**Crystals that contain antimony and their density, volume per atom and formation energy**

Calculated values of density, volume per atom and formation energy are reported here for 15 crystals that contain antimony. They were obtained with VASP at the PBEsol level. The mean atomic mass is fixed by the chemical formula and is therefore not a result of the calculations.

```
crystal        structure  density (g/cm³)  mean atomic mass (u)  volume per atom (Å³)  formation energy (eV/atom)
AuSb3             I4/mmm            9.708                 140.6                24.044                      0.2463
Ta2Nb2Sb3As4P         Cm            9.035                 103.6                19.048                     -0.4165
Cd4Sb2O           I4/mmm            7.532                 101.3                22.337                     -0.1632
KHgSb             P6_3mc            5.166                 120.5                38.731                     -0.2897
Al2InBSb2AsP        Pmm2            4.641                  66.1                23.662                      0.0179
In6SbAsP4             Pm            5.123                  84.1                27.270                     -0.1556
Al2Ga2SbAs3         Cmm2            4.615                  67.5                24.282                     -0.2786
Al3InSb3N            R3m            4.920                  71.9                24.258                     -0.0863
Bi2SbS3            P-3m1            7.522                 106.0                23.398                     -0.1304
PbSbS2          P6_3/mmc            6.192                  98.3                26.353                     -0.0985
GaTlSb2           P4/mmm            8.335                 129.4                25.779                      0.1030
InNi4Sn2Sb        I4/mmm            8.477                  88.6                17.355                      0.0692
Na2Ni3SbO8          R-3m            5.000                  33.7                11.193                     -1.1922
Ga4Sb2PN             R3m            5.397                  70.9                21.821                      0.0261
K2La2BiSb           Imm2            5.356                 114.5                35.482                     -0.4459
```

In most cases, a crystal whose density is higher also has a mean atomic mass that is higher. InNi4Sn2Sb and KHgSb provide a counterexample. The density of InNi4Sn2Sb is higher (8.477 g/cm³ against 5.166 g/cm³), but the mean atomic mass of InNi4Sn2Sb is lower (88.6 u against 120.5 u). The lower density of KHgSb relative to InNi4Sn2Sb, despite its heavier atoms, follows from its larger volume per atom, 38.731 Å³ compared with 17.355 Å³. Since density is mean atomic mass over volume per atom, the extra volume more than offsets the additional mass.